Crystals of space group Cmcm and their lattice parameter c, density of states near the Fermi level and mean nearest-neighbour distance

The numbers below are calculated, not measured. They give lattice parameter c, density of states near the Fermi level and mean nearest-neighbour distance for 7 crystals of space group Cmcm, from PBE+D3(BJ) runs in Quantum ESPRESSO 7.5.

| crystal | c (Å) | DOS within 0.2 eV of the Fermi level (states/eV per atom) | mean nearest-neighbour distance (Å) |
|---|---|---|---|
| LaTe3 | 4.363 | 0.254 | 3.1622 |
| CuO2 | 4.245 | 0.742 | 1.8746 |
| SrSi | 3.995 | 0.375 | 2.8432 |
| BaSi | 4.083 | 0.324 | 2.9202 |
| AuO2 | 5.103 | 0.773 | 1.9908 |
| AgO2 | 4.546 | 0.685 | 2.0388 |
| CaSi | 3.851 | 0.447 | 2.7330 |

If you sort by mean nearest-neighbour distance, the density of states near the Fermi level mostly drops as you go. A larger mean nearest-neighbour distance tends to mean a lower density of states near the Fermi level. AuO2 and CuO2 go against this. AuO2 has the larger mean nearest-neighbour distance of the two (1.9908 Å against 1.8746 Å), but its density of states near the Fermi level is higher: 0.773 states/eV per atom against 0.742 states/eV per atom. The mean density of states near the Fermi level is 0.733 states/eV per atom for the 3 crystals that contain oxygen. For all others it is 0.350 states/eV per atom.